Computed linear thermal expansion coefficient at 300 K and minimum optical phonon frequency across crystals that contain silicon

This table holds calculated linear thermal expansion coefficient at 300 K and minimum optical phonon frequency for 14 crystals that contain silicon. The method was PET-OMAD-S, and the program was UPET.

```
crystal     structure  linear thermal expansion at 300 K (×10⁻⁶/K)  min. optical phonon at Γ (cm⁻¹)
Ca2Si            Pnma                                        19.51                               96
SrGaSiH          P3m1                                        18.08                              129
SiSe2              Cc                                        15.15                               35
SiGeO4            I-4                                        12.52                              157
TiSi2            Cmcm                                         9.52                              195
CaSi2            R-3m                                         9.15                              169
CrSi2          P6_222                                         7.84                              192
HfFeSi           Pnma                                         7.66                              102
TiNiSi   half-Heusler                                         7.50                              303
ZrBeSi       P6_3/mmc                                         6.18                              184
SiGe             Pmma                                         3.66                               93
Si3Ge           P-4m2                                         2.74                              114
Si7Sn            Amm2                                         2.41                               48
Si7Sn           P-4m2                                         1.89                               66
```

The linear thermal expansion coefficient at 300 K spans from 1.89 ×10⁻⁶/K for Si7Sn (P-4m2) to 19.51 ×10⁻⁶/K for Ca2Si. The minimum optical phonon frequency gives no useful guide to the linear thermal expansion coefficient at 300 K for these crystals.